Band gap and ionisation energy of films that contain magnesium

Here we look at 10 films that contain magnesium. For each one, the band gap and ionisation energy were computed with LDA, using VASP 6.6.1, and the results are collected in the table.

<table>
<tr><th>crystal</th><th>crystal structure</th><th>film</th><th>band gap (eV)</th><th>ionisation energy (eV)</th></tr>
<tr><td>MgZn4S5(11-20)</td><td>R3m</td><td>3.8 Å</td><td>2.7</td><td>6.2</td></tr>
<tr><td>Mg4Se3S(11-20)</td><td>R3m</td><td>8.2 Å</td><td>2.8</td><td>6.5</td></tr>
<tr><td>Mg4SiGe(101)</td><td>P4/mmm</td><td>7.2 Å</td><td>0.6</td><td>3.5</td></tr>
<tr><td>MgCd2Sn3O9(0001)</td><td>–</td><td>15 Å, Mg at the surface</td><td>1.7</td><td>6.4</td></tr>
<tr><td>MgZn2CdO4(11-20)</td><td>P3m1</td><td>6.5 Å</td><td>1.5</td><td>6.2</td></tr>
<tr><td>MgSnO3(0001)</td><td>R-3</td><td>13.9 Å</td><td>3.1</td><td>6.3</td></tr>
<tr><td>MgZn3O4(11-20)</td><td>P3m1</td><td>4.8 Å</td><td>1.9</td><td>6.1</td></tr>
<tr><td>MgTe(10-10)</td><td>NiAs type</td><td>18.3 Å</td><td>1.1</td><td>5.8</td></tr>
<tr><td>MgZnO2(11-20)</td><td>R-3m</td><td>5.9 Å</td><td>1.1</td><td>5.1</td></tr>
<tr><td>MgZn2S3(010)</td><td>Cc</td><td>17.2 Å</td><td>2.6</td><td>6.2</td></tr>
</table>

For ionisation energy, the table runs from 3.5 eV for Mg4SiGe(101) up to 6.5 eV for Mg4Se3S(11-20). As a rough rule, crystals with a larger band gap also tend to have a higher ionisation energy. MgZn4S5(11-20) and MgCd2Sn3O9(0001) run against this tendency. MgZn4S5(11-20) has the larger band gap of the two (2.7 eV and 1.7 eV), while its ionisation energy is lower (6.2 eV and 6.4 eV).